The table lists mean nearest-neighbour distance and maximum zone-centre phonon frequency without LO shift for 18 crystals of three elements, calculated with SevenNet-0 in SevenNet.

| crystal | mean nearest-neighbour distance (Å) | max. phonon at Γ, no LO shift (cm⁻¹) |
|---|---|---|
| LaAgTe2 (R-3m) | 3.13 | 109.0 |
| KInCu (half-Heusler) | 3.07 | 137.1 |
| LaInPb (I4_1md) | 3.05 | 142.2 |
| YAuAs2 (P4/nmm) | 2.86 | 146.7 |
| Nb6GaPt (Pm-3) | 2.67 | 185.4 |
| Cu2AgPt (C2/m) | 2.66 | 218.2 |
| TiAlRu2 (P4/mmm) | 2.63 | 333.8 |
| In3As2P (Imm2) | 2.61 | 287.4 |
| Zr3HfS8 (P-4m2) | 2.59 | 317.0 |
| AlCoAu (P3m1) | 2.56 | 401.2 |
| CeRu2Si2 (I4/mmm) | 2.56 | 351.1 |
| Si8Pb5C (R3m) | 2.53 | 667.9 |
| MnAl4Pt (I4/mmm) | 2.52 | 324.1 |
| HfNiSi (half-Heusler) | 2.51 | 262.4 |
| Sc7AlN8 (C2/m) | 2.20 | 687.4 |
| Mg3CuO4 (Pm-3m) | 2.12 | 461.5 |
| ZrSi2C3 (P6_3mc) | 1.93 | 850.7 |
| GeCO4 (P2) | 1.49 | 1158.3 |

The mean nearest-neighbour distance and the maximum zone-centre phonon frequency without LO shift tend to move in opposite directions: a larger mean nearest-neighbour distance usually comes with a lower maximum zone-centre phonon frequency without LO shift. TiAlRu2 and HfNiSi go against this. The mean nearest-neighbour distance is 2.63 Å for TiAlRu2 and 2.51 Å for HfNiSi, while the maximum zone-centre phonon frequency without LO shift is 333.8 cm⁻¹ for TiAlRu2 and 262.4 cm⁻¹ for HfNiSi, so TiAlRu2 has the higher maximum zone-centre phonon frequency without LO shift despite its larger mean nearest-neighbour distance.

For the 3 crystals that contain carbon, the mean maximum zone-centre phonon frequency without LO shift is 892.3 cm⁻¹. For all other crystals it is 291.0 cm⁻¹. No crystal here exceeds the maximum zone-centre phonon frequency without LO shift of GeCO4, which is 1158.3 cm⁻¹, and none falls below that of LaAgTe2, which is 109.0 cm⁻¹.